Density of states near the Fermi level and work function of films with (010) faces from calculation

The table below lists the density of states near the Fermi level and work function of 8 films with (010) faces, calculated at the WC level with SIESTA 5.4.2. All calculations were carried out on structures that had been relaxed beforehand using PBE.

| crystal | crystal structure | film | DOS within 0.2 eV of the Fermi level (states/eV per atom) | work function (eV) |
|---|---|---|---|---|
| FeNiB2(010) | Amm2 | 8.7 Å | 0.522 | 4.6 |
| Mn2Fe3B5(010) | – | 7 Å, Mn at the surface | 0.710 | 4.5 |
| VWSi2Ge2(010) | Cmmm | 16.1 Å | 0.491 | 4.4 |
| GaAlSb2(010) | Cm | 11.0 Å | 0.282 | 4.3 |
| HfTiSi2(010) | P2_1/m | 5.6 Å | 0.510 | 3.8 |
| K2SiPbTe4(010) | C2/m | 10.5 Å | 0.354 | 3.8 |
| Ti3CoPd2Ge3(010) | Amm2 | 22.9 Å | 0.762 | 3.7 |
| TaNbWC3(010) | Imm2 | 4.4 Å | 0.496 | 3.5 |

The density of states near the Fermi level ranges from 0.282 states/eV per atom for GaAlSb2(010) to 0.762 states/eV per atom for Ti3CoPd2Ge3(010). Comparing the work function with the density of states near the Fermi level, we find no clear trend in this table.